## A table of gap between filled and empty levels and defect formation energy for point defects in crystals that contain arsenic

In this example we computed the gap between filled and empty levels and defect formation energy of 7 point defects in crystals that contain arsenic. Every calculation used PBEsol and was run in Quantum ESPRESSO 7.5.

```
crystal     crystal structure                                                                      defect  gap between filled and empty levels (eV)  defect formation energy (eV)
AlGa2AsP2                P3m1                  Al-on-Ga antisite (next to 3 As and 1 P), cell of 24 atoms                                     1.228                         -0.25
AlGa2As2P                Imm2                                          P-on-As antisite, cell of 30 atoms                                     1.291                         -0.19
Ga4SbAs2P                Pmm2                           Sb-on-As antisite (site 2 of 2), cell of 32 atoms                                     0.274                          0.52
Rb2Ca2SbAs               P4mm  Rb interstitial, +1.5% biaxial strain in the (001) plane, cell of 25 atoms                                     0.000                          1.21
AlAs                 wurtzite                                           Cu interstitial, cell of 37 atoms                                     0.000                          1.80
GeAsSe                      –                           Ge vacancy (site 1 of 2), sheet, cell of 23 atoms                                     0.632                          2.17
GaIn2As3                I-4m2                                                In vacancy, cell of 29 atoms                                     0.000                          3.07
```

Averaged over the 3 crystals that contain phosphorus, the gap between filled and empty levels was 0.931 eV. Averaged over the others, it was 0.158 eV. The defect formation energy and the gap between filled and empty levels tended to move in opposite directions. Crystals whose defect formation energy was higher mostly had a gap between filled and empty levels that was smaller. The trend breaks for the Ge vacancy in GeAsSe and the Rb interstitial in Rb2Ca2SbAs. Although the defect formation energy of the Ge vacancy in GeAsSe is higher (2.17 eV, compared with 1.21 eV for the Rb interstitial in Rb2Ca2SbAs), the gap between filled and empty levels of the Ge vacancy in GeAsSe is larger (0.632 eV, compared with 0.000 eV).